The minimum direct gaps given here for 13 crystals of space group R-3m are computed values. They come from HSE06 calculations carried out with Quantum ESPRESSO 7.5. The geometries used here come from an earlier relaxation with PBEsol. The mean atomic mass is derived from the formula of each crystal. It is not an output of the calculations.

```
crystal   minimum direct gap (eV)  mean atomic mass (u)
K2SrC2O6                     5.71                  26.0
B                            2.38                  10.8
AgHF2                        3.50                  36.7
Al4C3                        2.90                  20.6
KScO2                        5.84                  29.0
K2MgC2O6                     6.07                  20.2
K2CaC2O6                     6.29                  21.7
KLaO2                        5.22                  52.5
SrCN2                        5.40                  31.9
NaYS2                        4.14                  44.0
KYO2                         5.85                  40.0
CsRbH2                       3.38                  55.1
K2ZnC2O6                     4.90                  24.0
```

No clear trend links the minimum direct gap to the mean atomic mass here. The mean minimum direct gap is 5.70 eV for the 7 crystals that contain potassium. It is 3.62 eV for all other crystals listed. Of all crystals listed, K2CaC2O6 has the largest minimum direct gap (6.29 eV). B has the smallest minimum direct gap (2.38 eV).